The table lists the formation energy and volume per atom of 8 crystals of three elements. All values were calculated with r2SCAN in the unnamed code.

```
crystal   structure  formation energy (eV/atom)  volume per atom (Å³)
In8AuSb        C222                     −0.0887                26.368
NaSiPb     P6_3/mmc                      0.1476                23.379
Mg2AlTl       F-43m                      0.1774                22.333
Ga3AsP2        P3m1                     −0.4945                21.054
TiNb2Si2     P4/mbm                     −0.8236                15.530
Hf5NbB4        P4/m                     −0.5317                14.227
AlCu6Rh       P-6m2                     −0.0909                12.101
NbAlO4         P2_1                     −2.9876                 9.810
```

Of all crystals in the table, In8AuSb has the largest volume per atom, at 26.368 Å³. The smallest volume per atom belongs to NbAlO4, at 9.810 Å³. A larger volume per atom usually means a higher formation energy in this table. The link is a tendency, not an exact one. Compare In8AuSb with Mg2AlTl. The volume per atom of In8AuSb is larger, 26.368 Å³ against 22.333 Å³. But the formation energy of In8AuSb is lower, −0.0887 eV/atom against 0.1774 eV/atom.